# Computed band gaps for a set of crystals of space group Imm2

Below we give the band gaps for 12 crystals of space group Imm2, as calculated with mBJ in VASP 6.6.1. Before computing these values, we optimize the structures with r2SCAN. We derive the mean atomic mass from each formula, independently of the calculations.

| crystal | mean atomic mass (u) | band gap (eV) |
|---|---|---|
| LaSc3O6 | 36.98 | 4.25 |
| ZnAl2In2CdO8 | 42.10 | 3.63 |
| Si3Ge3N8 | 29.59 | 3.56 |
| MgZn2O3 | 33.84 | 3.28 |
| MgZn2Se2S | 57.51 | 3.26 |
| Ti2SiGeO8 | 27.04 | 2.91 |
| Al2InP3 | 43.62 | 2.28 |
| ZrFePbBiO6 | 65.92 | 2.10 |
| GaIn2P3 | 65.38 | 1.82 |
| GaIn2N3 | 56.90 | 1.09 |
| Ga3Sb2As | 87.94 | 0.78 |
| In3SbP2 | 88.03 | 0.67 |

The table spans band gap values between 0.67 eV, for In3SbP2, and 4.25 eV, for LaSc3O6. A higher mean atomic mass mostly goes with a smaller band gap in this set. ZnAl2In2CdO8 and Ti2SiGeO8 illustrate a departure: the mean atomic mass is 42.10 u for ZnAl2In2CdO8 and 27.04 u for Ti2SiGeO8, but the band gap of ZnAl2In2CdO8 (3.63 eV) is larger than that of Ti2SiGeO8 (2.91 eV).